### Point defects in crystals that contain nitrogen: gap between filled and empty levels and maximum atomic spin moment

Below are r2SCAN+D3(BJ) values of gap between filled and empty levels and maximum atomic spin moment for 9 point defects in crystals that contain nitrogen, obtained with VASP 6.6.1. Before these calculations, each structure was relaxed with r2SCAN.

```
crystal     crystal structure                                     defect  gap between filled and empty levels (eV)  max. spin moment of an atom (μB)
LiH2N                     I-4  H vacancy (site 2 of 2), cell of 31 atoms                                      1.62                              0.60
Si3Ge2SnN8                 C2               Ge vacancy, cell of 27 atoms                                      0.60                              0.57
Ge2SiN4                 I-42d               Si vacancy, cell of 27 atoms                                      0.78                              0.56
Si5GeN8                  R-3m                  C-doped, cell of 28 atoms                                      0.00                              0.34
Al5GaN6                  P31m  N vacancy (site 2 of 3), cell of 35 atoms                                      0.65                              0.20
Mg2SiSnN4                  Pc  N vacancy (site 1 of 4), cell of 31 atoms                                      0.64                              0.14
Sn3N4                   Fd-3m                 In-doped, cell of 28 atoms                                      0.00                              0.11
Si3N4                   I-43d                N vacancy, cell of 27 atoms                                      0.00                              0.10
Li4HN                  I4_1/a                  O-doped, cell of 24 atoms                                      0.00                              0.02
```

Crystals with a larger maximum atomic spin moment mostly have a larger gap between filled and empty levels as well. The trend does not hold for the Ge vacancy in Si3Ge2SnN8 and the N vacancy in Al5GaN6: with a larger maximum atomic spin moment (0.57 μB against 0.20 μB), the Ge vacancy in Si3Ge2SnN8 has a smaller gap between filled and empty levels (0.60 eV against 0.65 eV).